Calculated minimum direct gaps, crystals of space group Fm-3m that contain oxygen

For 9 crystals of space group Fm-3m that contain oxygen I ran HSEsol calculations in VASP. The table gives the resulting minimum direct gaps. All structures had been relaxed with PBE first. I took the mean atomic mass from the formula, not from the calculations.

| crystal | minimum direct gap (eV) | mean atomic mass (u) |
|---|---|---|
| TaPb2BiO6 | 1.83 | 90.0 |
| AlPb2BiO6 | 1.07 | 74.6 |
| Ba2LaNbO6 | 4.39 | 60.2 |
| Ba2YNbO6 | 4.34 | 55.2 |
| Ba2TiSnO6 | 4.31 | 53.7 |
| Ba2ZrTiO6 | 3.66 | 51.0 |
| Sr2ZrTiO6 | 3.81 | 41.0 |
| ZrTiGe2O6 | 2.72 | 38.0 |
| V2CdO6 | 0.90 | 34.5 |

Ba2LaNbO6 has the largest minimum direct gap in the table, 4.39 eV. V2CdO6 has the smallest, 0.90 eV. The minimum direct gap does not track the mean atomic mass here, as far as I can see. Mean minimum direct gap: 4.17 eV for the 4 crystals that contain barium, 2.07 eV for the rest.